Calculated work function and density of states near the Fermi level of films that contain silicon

Below are 12 films that contain silicon with their work function and density of states near the Fermi level, calculated with PBEsol using VASP. The structures come from an earlier relaxation with PBE.

<table>
<tr><th>crystal</th><th>crystal structure</th><th>film</th><th>work function (eV)</th><th>DOS within 0.2 eV of the Fermi level (states/eV per atom)</th></tr>
<tr><td>PtW2Si2Ge(110)</td><td>–</td><td>9 Å, Pt at the surface</td><td>5.1</td><td>0.658</td></tr>
<tr><td>PtSi(001)</td><td>Pnma</td><td>6.0 Å</td><td>4.8</td><td>0.541</td></tr>
<tr><td>NbW2Si6(110)</td><td>C2/m</td><td>8.6 Å</td><td>4.8</td><td>0.440</td></tr>
<tr><td>La2Ni2SiC3(010)</td><td>–</td><td>9 Å, Si at the surface</td><td>4.2</td><td>0.600</td></tr>
<tr><td>PtSi4(101)</td><td>P4/nbm</td><td>7.3 Å</td><td>4.6</td><td>0.315</td></tr>
<tr><td>SrSi(001)</td><td>Cmcm</td><td>8.1 Å</td><td>3.0</td><td>0.655</td></tr>
<tr><td>NiPdSiGe(110)</td><td>Pmm2</td><td>7.1 Å</td><td>4.8</td><td>0.404</td></tr>
<tr><td>TiMoSi2Ge2(100)</td><td>C2</td><td>8.4 Å</td><td>4.4</td><td>0.552</td></tr>
<tr><td>CoAuSi2(010)</td><td>Pmn2_1</td><td>5.5 Å</td><td>5.1</td><td>0.768</td></tr>
<tr><td>TiSi(110)</td><td>rock salt</td><td>7.2 Å</td><td>4.5</td><td>0.950</td></tr>
<tr><td>Ni2SiGe(010)</td><td>Pmc2_1</td><td>5.8 Å</td><td>4.4</td><td>0.648</td></tr>
<tr><td>TiMoSi4(110)</td><td>F222</td><td>8.2 Å</td><td>4.3</td><td>0.523</td></tr>
</table>

Knowing the density of states near the Fermi level of a crystal in this table says little about its work function. By density of states near the Fermi level, TiSi(110) comes out on top with 0.950 states/eV per atom and PtSi4(101) at the bottom with 0.315 states/eV per atom.